Table of minimum direct gap, effective electron mass and effective hole mass for crystals of space group P-3m1

For 13 crystals of space group P-3m1, the minimum direct gap, effective electron mass and effective hole mass were calculated with GLLB-SC, using GPAW 26.7.0, and the results are collected in the following table. Structural relaxation was carried out beforehand, with PBE+D3(BJ).

| crystal | minimum direct gap (eV) | electron mass (mₑ) | hole mass (mₑ) |
|---|---|---|---|
| PbBi4Te7 | 0.70 | 0.1 | 0.1 |
| HfSnSe4 | 1.52 | 0.4 | 0.6 |
| HfSnS4 | 2.57 | 0.5 | 0.8 |
| Zr3HfSe8 | 0.81 | 0.5 | 0.4 |
| HfSn4S10 | 2.56 | 0.5 | 1.2 |
| MoTeSe | 1.44 | 0.6 | 1.1 |
| Hf3SnS8 | 2.56 | 0.6 | 0.8 |
| ZrSn4S10 | 2.43 | 0.6 | 1.2 |
| ZrHf3S8 | 1.85 | 0.6 | 0.7 |
| ZrHfS4 | 2.48 | 0.7 | 0.7 |
| Mo2SeS3 | 1.81 | 0.7 | 0.9 |
| TiSn4S10 | 1.31 | 1.0 | 1.5 |
| Pd3P2S8 | 2.67 | 1.2 | 1.5 |

In general, a larger effective hole mass goes together with a larger effective electron mass. Compare HfSn4S10 with ZrHfS4. The effective hole mass is larger for HfSn4S10 (1.2 mₑ, against 0.7 mₑ), while the effective electron mass of HfSn4S10 is smaller (0.5 mₑ, against 0.7 mₑ). The 9 crystals that contain sulfur have a mean effective hole mass of 1.0 mₑ, while the others have one of 0.6 mₑ.